## Films that contain tin compared by band gap, ionisation energy and electron affinity

For 11 films that contain tin, we calculated the band gap, ionisation energy and electron affinity with PBEsol in CP2K 2026.2, and the results are listed in the table. The structures used here had already been relaxed with another method, PBE.

| crystal | crystal structure | film | band gap (eV) | ionisation energy (eV) | electron affinity (eV) |
|---|---|---|---|---|---|
| SnSe(001) | rock salt | 6.0 Å | 0.665 | 4.237 | 3.57 |
| SrSnSe2(11-20) | R-3m | 4.4 Å | 2.020 | 4.493 | 2.47 |
| Si4GeSn(100) | Imm2 | 6.0 Å, H-capped | 1.048 | 4.550 | 3.50 |
| MgSn2O3(010) | P2_1/m | 6.0 Å | 1.452 | 4.567 | 3.12 |
| Ge3Sn(11-20) | R3m | 6.4 Å, H-capped | 0.872 | 4.612 | 3.74 |
| Si2Ge3Sn(11-20) | P3m1 | 4.1 Å, H-capped | 1.943 | 4.723 | 2.78 |
| Sr2TiSnO6(100) | I4/m | 5.7 Å | 2.944 | 5.502 | 2.56 |
| ZnSnO3(0001) | R-3 | 14.3 Å | 1.557 | 7.036 | 5.48 |
| HfSnO4(010) | Cmmm | 10.3 Å | 0.939 | 7.058 | 6.12 |
| CdSnO3(001) | C2/m | 21.6 Å | 0.728 | 7.288 | 6.56 |
| SnSiO4(010) | Cmmm | 6.5 Å | 1.555 | 7.505 | 5.95 |

A higher ionisation energy usually goes with a larger electron affinity in this table. This is a tendency, and it has exceptions. A counterexample is Sr2TiSnO6(100), which has a higher ionisation energy than SnSe(001) (5.502 eV against 4.237 eV) and still an electron affinity that is smaller (2.56 eV against 3.57 eV).